### Crystals of space group P-6 and their calculated elastic constant C12, formation energy and elastic constant C11

For 6 crystals of space group P-6, the elastic constant C12, formation energy and elastic constant C11 listed in the table are results of calculations carried out with UPET at the PET-OMAD-S+D3(BJ) level.

<table>
<tr><th>crystal</th><th>C12 (GPa)</th><th>formation energy (eV/atom)</th><th>C11 (GPa)</th></tr>
<tr><td>Ge3Sn3N8</td><td>73.5</td><td>-0.041</td><td>160.55</td></tr>
<tr><td>Zr3Ge3N8</td><td>67.0</td><td>-0.785</td><td>53.63</td></tr>
<tr><td>Hf3Ge3N8</td><td>120.3</td><td>-0.843</td><td>162.14</td></tr>
<tr><td>Zr3Si3N8</td><td>69.9</td><td>-1.247</td><td>78.75</td></tr>
<tr><td>Ti3Si3N8</td><td>160.6</td><td>-1.295</td><td>226.48</td></tr>
<tr><td>Hf3Si3N8</td><td>129.5</td><td>-1.310</td><td>172.90</td></tr>
</table>

In most of these crystals a higher formation energy is matched by a lower elastic constant C11, although this holds as a tendency rather than a rule. A counterexample is provided by Ge3Sn3N8, whose formation energy is higher than that of Zr3Ge3N8 (-0.041 eV/atom against -0.785 eV/atom) while its elastic constant C11 is higher (160.55 GPa against 53.63 GPa). The 3 crystals that contain germanium have a mean formation energy of -0.556 eV/atom, compared with -1.284 eV/atom for the remainder.